# Crystals of two elements and their maximum zone-centre phonon frequency without LO shift, Poisson's ratio and transverse speed of sound

I ran 12 crystals of two elements through CP2K at the optB88-vdW level. The table gives their maximum zone-centre phonon frequency without LO shift, Poisson's ratio and transverse speed of sound.

```json
[
  {"crystal": "LiAu2 (CdI2 type)", "max. phonon at Γ, no LO shift (cm⁻¹)": 411, "Poisson's ratio": 0.3894, "transverse speed of sound (km/s)": 1.296},
  {"crystal": "HfZn (CsCl type)", "max. phonon at Γ, no LO shift (cm⁻¹)": 157, "Poisson's ratio": 0.3257, "transverse speed of sound (km/s)": 2.007},
  {"crystal": "NbN (rock salt)", "max. phonon at Γ, no LO shift (cm⁻¹)": 373, "Poisson's ratio": 0.3181, "transverse speed of sound (km/s)": 3.959},
  {"crystal": "WMo (CsCl type)", "max. phonon at Γ, no LO shift (cm⁻¹)": 172, "Poisson's ratio": 0.2972, "transverse speed of sound (km/s)": 3.015},
  {"crystal": "AlRu (CsCl type)", "max. phonon at Γ, no LO shift (cm⁻¹)": 299, "Poisson's ratio": 0.2804, "transverse speed of sound (km/s)": 3.625},
  {"crystal": "NbN (NiAs type)", "max. phonon at Γ, no LO shift (cm⁻¹)": 585, "Poisson's ratio": 0.2628, "transverse speed of sound (km/s)": 4.636},
  {"crystal": "ZrN (rock salt)", "max. phonon at Γ, no LO shift (cm⁻¹)": 474, "Poisson's ratio": 0.2591, "transverse speed of sound (km/s)": 4.523},
  {"crystal": "GaN (zinc blende)", "max. phonon at Γ, no LO shift (cm⁻¹)": 528, "Poisson's ratio": 0.2529, "transverse speed of sound (km/s)": 4.146},
  {"crystal": "TaAs (WC type)", "max. phonon at Γ, no LO shift (cm⁻¹)": 241, "Poisson's ratio": 0.2443, "transverse speed of sound (km/s)": 2.939},
  {"crystal": "TaN (NiAs type)", "max. phonon at Γ, no LO shift (cm⁻¹)": 513, "Poisson's ratio": 0.2431, "transverse speed of sound (km/s)": 3.688},
  {"crystal": "TiN (rock salt)", "max. phonon at Γ, no LO shift (cm⁻¹)": 505, "Poisson's ratio": 0.2276, "transverse speed of sound (km/s)": 5.901},
  {"crystal": "HfC (rock salt)", "max. phonon at Γ, no LO shift (cm⁻¹)": 408, "Poisson's ratio": 0.1903, "transverse speed of sound (km/s)": 3.859}
]
```

Transverse speed of sound and maximum zone-centre phonon frequency without LO shift tend to go together. Where the transverse speed of sound is higher, the maximum zone-centre phonon frequency without LO shift is usually higher too. LiAu2 and WMo are a counterexample. With 3.015 km/s against 1.296 km/s, WMo has the higher transverse speed of sound. But its maximum zone-centre phonon frequency without LO shift is lower: 172 cm⁻¹, against 411 cm⁻¹ for LiAu2.

Group the crystals by whether they belong to the CsCl type. The 3 that do have a mean maximum zone-centre phonon frequency without LO shift of 209 cm⁻¹. The others come to 449 cm⁻¹. The maximum zone-centre phonon frequency without LO shift ranges from 157 cm⁻¹ for HfZn to 585 cm⁻¹ for NbN (NiAs type).